What follows is a table of 10 point defects in crystals that contain indium with their distance to the site's neighbours and change in volume per atom. None of the values is measured. All were calculated at the PBE+D3(BJ) level using VASP.

```
crystal      crystal structure                                           defect  mean distance to neighbours (Å)  change in volume (%)
In3Ag7                    P3m1                                         16.7% Sn                             3.03                 0.381
GaIn3Se2S2                 R3m                       As-doped, cell of 32 atoms                             2.62                -0.800
In2BiSbTe6                  Cm                       Pb-doped, cell of 30 atoms                             3.15                 0.334
GaInTeSe                  P3m1                       Bi-doped, cell of 32 atoms                             2.88                 0.959
LiInO2                  P4/nmm  25% Mg, +1.5% biaxial strain in the (001) plane                             1.92                 1.998
AlGa4In3Se8               P3m1                                           25% Hg                             2.68                 0.820
InSe                     P-6m2                       Si-doped, cell of 32 atoms                             2.44                -0.978
Ga4In4Se7S                  Pm                                         12.5% Pb                             2.81                 2.566
Ga3InSe2S2                P3m1                                         12.5% Br                             2.70                 0.890
InAlN2                    P3m1                        S-doped, cell of 48 atoms                             2.40                 3.246
```

If we set the change in volume per atom against the distance to the site's neighbours, no clear pattern emerges for these crystals. The largest change in volume per atom in the table belongs to S-doped InAlN2, at 3.246 %, and the smallest to Si-doped InSe, at -0.978 %.